Band gaps for a set of crystals of three elements

This table gives calculated values of band gaps for 14 crystals of three elements. The calculations were done with DD-r2SCANH in VASP 6.6.1. Note for beginners: the structures were not relaxed with the same method. That step was done beforehand with HSE06. The mean atomic mass in the table is not a result of the calculations. It follows directly from the chemical formula.

| crystal | structure | band gap (eV) | mean atomic mass (u) |
|---|---|---|---|
| Mg3Hg2Se5 | I-4m2 | 1.60 | 87 |
| CsCdF3 | cubic perovskite | 7.87 | 60 |
| SiSn6O8 | F-43m | 2.73 | 58 |
| YTaO4 | P2/c | 6.67 | 56 |
| KTaO3 | Cmmm | 4.31 | 54 |
| KTaO3 | cubic perovskite | 4.01 | 54 |
| RbCdF3 | cubic perovskite | 8.04 | 51 |
| KCdF3 | cubic perovskite | 8.10 | 42 |
| ZnSiP2 | I-42d | 2.03 | 39 |
| NaCdF3 | cubic perovskite | 7.67 | 38 |
| SrTiO3 | cubic perovskite | 3.60 | 37 |
| SrTiO3 | I4/mcm | 3.82 | 37 |
| KNbO3 | cubic perovskite | 3.12 | 36 |
| B2AsP | P-4m2 | 1.53 | 32 |

Sorting the table by band gap does not put the mean atomic mass into any recognisable order. The band gap ranges from 1.53 eV for B2AsP up to 8.10 eV for KCdF3.